The formation energy and elastic constant C11 given here for 9 crystals that contain sodium come from PBE calculations in VASP.

| crystal | formation energy (eV/atom) | C11 (GPa) |
|---|---|---|
| NaGa3 (Fm-3m) | -0.009 | 35.45 |
| NaAgTe (P4/nmm) | -0.548 | 56.46 |
| Na2HCl (P4/mbm) | -0.858 | 50.71 |
| NaLi4Ag3S4 (P-43m) | -0.791 | 73.61 |
| NaInS (P4/mmm) | -0.484 | 36.96 |
| NaInO (P4/mmm) | -0.926 | 67.14 |
| Na2TaNbO6 (P4/m) | -2.597 | 223.06 |
| Na2InTl (F-43m) | -0.130 | 22.46 |
| KNaTaNbO6 (R3) | -2.600 | 231.94 |

Of these crystals, KNaTaNbO6 has the highest elastic constant C11, at 231.94 GPa, and Na2InTl the lowest elastic constant C11, at 22.46 GPa. The formation energy mostly falls as the elastic constant C11 rises, being lower in crystals whose elastic constant C11 is higher. NaGa3 and Na2InTl run against the tendency. NaGa3 has the higher elastic constant C11, 35.45 GPa against 22.46 GPa, yet the higher formation energy, -0.009 eV/atom against -0.130 eV/atom. The elastic constant C11 averages 174.05 GPa among the 3 crystals that contain oxygen and 45.94 GPa among the others.